# Young's modulus, Poisson's ratio and elastic constant C33, crystals of three elements

Calculated Young's modulus, Poisson's ratio and elastic constant C33 for 13 crystals of three elements. Method PET-OMat-S, program UPET.

```
crystal	structure	Young's modulus (GPa)	Poisson's ratio	C33 (GPa)
TiMoN2	P-3m1	454.4	0.25	624.2
RuMoN2	P6_3/mmc	302.3	0.32	562.1
CoNi4Cu5	P-6m2	188.0	0.32	320.2
TiSi2C3	I-4m2	187.3	0.33	312.2
GaBP2	P3m1	179.2	0.21	297.6
Al5Co4Ru	P4/mmm	263.2	0.25	296.5
MnAlMo	I4mm	262.0	0.27	273.2
AlCoCu	P3m1	139.5	0.32	261.1
Ta3AlRu2	P4/mmm	210.9	0.31	233.7
TiMoSi2	R-3m	95.2	0.38	167.9
Al6Cu2Ru	P-3m1	96.0	0.34	160.4
Mg4CdO5	I-4m2	111.2	0.33	139.4
Al4NiCu3	P4/mmm	87.9	0.38	125.7
```

4 crystals contain copper. Their mean Poisson's ratio is 0.34, against 0.29 for the rest. Crystals with a higher Poisson's ratio mostly have a lower Young's modulus. RuMoN2 and GaBP2 go against the trend. Poisson's ratio: 0.32 and 0.21. Young's modulus: 302.3 GPa and 179.2 GPa, so the Young's modulus of RuMoN2 is higher.